Using r2SCAN in the unnamed code, the net spin moments per atom were calculated for 9 crystals that contain oxygen, and the results are tabulated below. The geometries used were relaxed with PBEsol in advance. Unlike the other columns, the mean atomic mass comes from the formula alone.

| crystal | net moment per atom (μB) | mean atomic mass (u) |
|---|---|---|
| CdNi2O4 (I4_1/a) | 0.286 | 42 |
| FeNiC2O6 (R-3) | 0.600 | 23 |
| HfTi2NbO8 (Cmm2) | 0.083 | 41 |
| CaRuO3 (I4/mcm) | 0.399 | 38 |
| NbVO4 (Imm2) | 0.333 | 35 |
| Sr2NiTeO6 (I4/m) | 0.200 | 46 |
| Na2LiNi3O6 (P-1) | 0.250 | 27 |
| AlFeO3 (R32) | 1.000 | 26 |
| HfTiNb2O8 (C222) | 0.096 | 45 |

The largest net spin moment per atom belongs to AlFeO3 and the smallest net spin moment per atom to HfTi2NbO8. The mean atomic mass and the net spin moment per atom broadly run in opposite directions: crystals with a higher mean atomic mass generally have a smaller net spin moment per atom. For CaRuO3 and Na2LiNi3O6 the order is different: CaRuO3 has the higher mean atomic mass (38 u versus 27 u), while its net spin moment per atom (0.399 μB) is larger than that of Na2LiNi3O6 (0.250 μB). Sr2NiTeO6 and HfTi2NbO8 also run against the tendency. The mean atomic mass of Sr2NiTeO6 is higher (46 u versus 41 u), but its net spin moment per atom is larger than that of HfTi2NbO8 (0.200 μB versus 0.083 μB). The 3 crystals that contain niobium have a mean net spin moment per atom of 0.171 μB, against 0.456 μB for the others.